Below are calculated Debye temperature, Poisson's ratio, effective electron mass and minimum direct gap for 6 crystals of space group Cmmm. The method throughout is PBEsol, and the code is the unnamed code.

| crystal | elastic Debye temperature (K) | Poisson's ratio | electron mass (mₑ) | minimum direct gap (eV) |
|---|---|---|---|---|
| HfGeO4 | 566.1 | 0.283 | 0.335 | 1.573 |
| HfSnO4 | 494.6 | 0.299 | 0.330 | 2.298 |
| TaSbO5 | 427.0 | 0.320 | 0.341 | 0.413 |
| Ba2CaTi3O9 | 626.8 | 0.261 | 0.559 | 1.944 |
| SiGeSn2O8 | 658.5 | 0.280 | 0.228 | 1.426 |
| ZrGeO4 | 647.8 | 0.288 | 0.368 | 1.364 |

No crystal in the table has a Poisson's ratio above that of TaSbO5 (0.320) or below that of Ba2CaTi3O9 (0.261). On the whole, the Debye temperature goes down as the Poisson's ratio goes up. Expect some exceptions. An exception to watch for is SiGeSn2O8. Its Poisson's ratio of 0.280 is above the 0.261 of Ba2CaTi3O9, and still its Debye temperature (658.5 K) is higher than that of Ba2CaTi3O9 (626.8 K).